## Computed densities for a set of crystals that contain titanium

The table below lists the densities of 20 crystals that contain titanium, calculated with EAM in LAMMPS 22 Jul 2025. Note on the mean atomic mass: it follows from the composition and is not an output of the calculations.

```
crystal      structure  density (g/cm³)  mean atomic mass (u)
TiAg2Au         P4/mmm            10.91                115.14
Ti3Ag             Imm2             5.83                 62.87
TiTa            P4/nmm            10.60                114.41
TiAu             P-3m1            11.57                122.42
Ti4CoNiCu2      P2_1/m             6.23                 54.52
TiTa             P-3m1            10.69                114.41
Ti6AgAu          Fm-3m             6.82                 74.01
TiMo            P2_1/m             7.17                 71.91
TiW2            I4/mmm            14.06                138.52
Zr2TiAl           R-3m             5.21                 64.32
TiAl3       Cu3Au type             3.22                 32.20
TiPt              Pmma            12.44                121.47
TiTa2W            C2/m            14.27                148.40
ZrTi5            P-62m             4.92                 55.09
Ti5Ta            P-62m             6.54                 70.05
TiMo7            Im-3m             9.45                 89.94
Ti3Ta            Fm-3m             7.58                 81.14
Ti3Ta2Cu5         P3m1             8.93                 82.32
TiNi9Mo2           R3m             8.88                 64.00
TiW7             P-4m2            16.46                166.84
```

The highest density in the table belongs to TiW7, at 16.46 g/cm³, and the lowest to TiAl3, at 3.22 g/cm³. There is a broad tendency for a higher density to go with a higher mean atomic mass. The tendency does not hold for TiNi9Mo2 and Ti6AgAu. The density is 8.88 g/cm³ for TiNi9Mo2 and 6.82 g/cm³ for Ti6AgAu, while the mean atomic mass is 64.00 u and 74.01 u respectively, so the mean atomic mass of TiNi9Mo2 is lower. Since the atoms of Ti6AgAu take up more room (18.021 Å³ per atom against 11.970 Å³ for TiNi9Mo2), Ti6AgAu ends up less dense than TiNi9Mo2, even with heavier atoms.